Calculated minimum direct gap and ionisation energy for films with (100) faces

Entries: 9 films with (100) faces. For each, minimum direct gap and ionisation energy as calculated with r2SCAN (VASP).

```
crystal          crystal structure             film  minimum direct gap (eV)  ionisation energy (eV)
NaBF4(100)                    Cmcm           10.2 Å                    9.034                   9.947
Ta2ZnO6(100)              P4_2/mnm            4.7 Å                    3.877                   7.863
SrCl2(100)                    Pnnm           16.5 Å                    5.732                   7.800
Ca3H2I4(100)                I4/mmm           13.4 Å                    3.004                   6.365
AlGa2N3(100)                  Imm2            9.5 Å                    2.495                   5.921
AlInAs2(100)                Pmn2_1            4.2 Å                    2.029                   5.675
CdAg2SiTe4(100)              I-42m            6.3 Å                    1.788                   5.333
CdSb2(100)                  Pna2_1            5.7 Å                    1.590                   4.760
SiGe5(100)                   I-4m2  6.0 Å, H-capped                    1.711                   4.736
```

Of all entries, NaBF4(100) has the highest ionisation energy and SiGe5(100) the lowest (9.947 eV and 4.736 eV). In most rows a higher ionisation energy goes with a larger minimum direct gap. Counterexample: ionisation energy of Ta2ZnO6(100) is higher than that of SrCl2(100) (7.863 eV, 7.800 eV), yet the minimum direct gap of Ta2ZnO6(100) is smaller (3.877 eV, 5.732 eV).